Surface energy and mean nearest-neighbour distance of films with (001) faces

The surface energy and mean nearest-neighbour distance of 13 films with (001) faces follow. They were calculated with SevenNet, using SevenNet-l3i5.

| crystal | crystal structure | film | surface energy (J/m²) | mean nearest-neighbour distance (Å) |
|---|---|---|---|---|
| TlBr(001) | rock salt | 16.9 Å | 0.060 | 3.28 |
| CaC2(001) | Cmcm | 11.9 Å | 0.468 | 1.75 |
| Ir(001) | fcc | 3.8 Å | 1.715 | 2.59 |
| W(001) | bcc | 9.5 Å | 5.687 | 2.69 |
| FeTe2(001) | Pnnm | 7.8 Å | 0.667 | 2.45 |
| ZrTiO4(001) | I4_1/a | 7.8 Å | 0.738 | 1.90 |
| GaCo2As(001) | P2_1 | 9.4 Å | 0.927 | 2.34 |
| HfTa2Ge6(001) | C222 | 13.7 Å | 1.457 | 2.69 |
| VC(001) | rock salt | 16.6 Å | 1.477 | 1.97 |
| Sr2NF(001) | Fd-3m | 10.6 Å | 0.409 | 2.58 |
| ScAs(001) | rock salt | 10.8 Å | 0.597 | 2.70 |
| NiP2(001) | C2/c | 14.5 Å | 0.997 | 2.18 |
| TiO2(001) | C2/m | 6.3 Å | 0.413 | 1.87 |

No consistent relation between the surface energy and the mean nearest-neighbour distance appears in this set.